## Calculated mean nearest-neighbour distance and surface energy of films with (001) faces

For 15 films with (001) faces I ran SevenNet-l3i5 calculations in SevenNet 0.13.0. The table shows the resulting mean nearest-neighbour distance and surface energy.

```
crystal	crystal structure	film	mean nearest-neighbour distance (Å)	surface energy (J/m²)
Sn(001)	I4_1/amd	4.0 Å	2.9538	0.35
PtW(001)	Pmma	5.0 Å	2.6947	1.50
CuAuSn2(001)	Pnnm	8.6 Å	2.6922	0.55
MoGe2(001)	Pnma	12.8 Å	2.5824	1.84
Ni2Cu2Ru(001)	C2/m	12.2 Å	2.4714	1.78
CoIrSiGe(001)	P2_1	9.6 Å	2.3083	1.33
MnS2(001)	Pa-3	5.4 Å	2.2755	0.57
ZrTa2C3(001)	Immm	14.5 Å	2.2117	2.96
Hf3CN2(001)	Immm	4.8 Å	2.2075	2.20
Sr2CuO3(001)	Immm	6.3 Å	2.1658	0.60
PdF2(001)	rutile	5.2 Å	2.0381	0.52
NbNO(001)	P2_1/c	5.1 Å	1.9158	0.96
HfTiO4(001)	P-42_1m	12.3 Å	1.9052	1.72
TiO2(001)	rutile	4.4 Å	1.8770	1.82
Ga2O3(001)	C2/m	22.6 Å	1.8756	0.99
```

I can't see any clear relation between the mean nearest-neighbour distance and the surface energy in this table. Of all the entries, ZrTa2C3(001) comes out with the highest surface energy (2.96 J/m²), while the lowest surface energy belongs to Sn(001) (0.35 J/m²).